# Computed values: mean nearest-neighbour distance, density of states near the Fermi level and density of crystals of space group Cmmm that contain sulfur

The table covers 7 crystals of space group Cmmm that contain sulfur. Its columns give the mean nearest-neighbour distance, density of states near the Fermi level and density, computed with r2SCAN in the unnamed plane-wave code. One column is different: the mean atomic mass is taken from the formula, not from the calculations.

| crystal | mean nearest-neighbour distance (Å) | DOS within 0.2 eV of the Fermi level (states/eV per atom) | mean atomic mass (u) | density (g/cm³) |
|---|---|---|---|---|
| Sb4TeSO4 | 2.45 | 0.06 | 71.07 | 6.75 |
| Cd2SnPbS4 | 2.82 | 0.14 | 84.87 | 6.17 |
| GaIn3S4 | 2.75 | 0.30 | 67.80 | 5.14 |
| TaSO | 2.18 | 0.42 | 76.34 | 8.27 |
| S | 2.56 | 0.43 | 32.06 | 3.14 |
| Ta2S5 | 2.38 | 0.50 | 74.60 | 5.04 |
| AlWS4 | 2.35 | 0.57 | 56.51 | 4.93 |

TaSO has the highest density in the table, at 8.27 g/cm³. S has the lowest density, at 3.14 g/cm³. Compare the mean atomic mass with the density. In most cases the crystal whose mean atomic mass is higher also has the higher density. Cd2SnPbS4 is an exception. Its mean atomic mass is higher than that of Sb4TeSO4 (84.87 u against 71.07 u). Yet its density is lower: 6.17 g/cm³ against 6.75 g/cm³. Why is Cd2SnPbS4 less dense than Sb4TeSO4, despite heavier atoms? Each atom takes up 22.86 Å³, against 17.48 Å³. The extra room outweighs the extra mass. Density is mass per atom divided by volume per atom.